The table below lists the work function and density of states near the Fermi level of 7 films with (311) faces, all calculated with HSE06 in the unnamed code. Before these calculations, the structures were relaxed with a different method, r2SCAN.

```
crystal     crystal structure    film  work function (eV)  DOS within 0.2 eV of the Fermi level (states/eV per atom)
VIr3(311)          Cu3Au type   4.6 Å               5.041                                                      0.680
Ni3Si(311)         Cu3Au type   4.2 Å               4.864                                                      0.400
Ni3Ge(311)         Cu3Au type   5.3 Å               4.506                                                      0.382
Al2Pt(311)       antifluorite  14.2 Å               4.346                                                      0.365
InPt3(311)         Cu3Au type   3.6 Å               4.792                                                      0.315
Fe3Pt(311)         Cu3Au type   6.6 Å               4.240                                                      0.287
GaFe3(311)         Cu3Au type   4.3 Å               4.487                                                      0.274
```

As a rule of thumb, a larger work function goes with a higher density of states near the Fermi level in this table, with some exceptions. InPt3(311) and Ni3Ge(311) go against this. Although InPt3(311) has the larger work function of the two (4.792 eV and 4.506 eV), its density of states near the Fermi level of 0.315 states/eV per atom is lower than the 0.382 states/eV per atom of Ni3Ge(311). Of all the crystals in the table, VIr3(311) has the highest density of states near the Fermi level, 0.680 states/eV per atom, and GaFe3(311) the lowest, 0.274 states/eV per atom.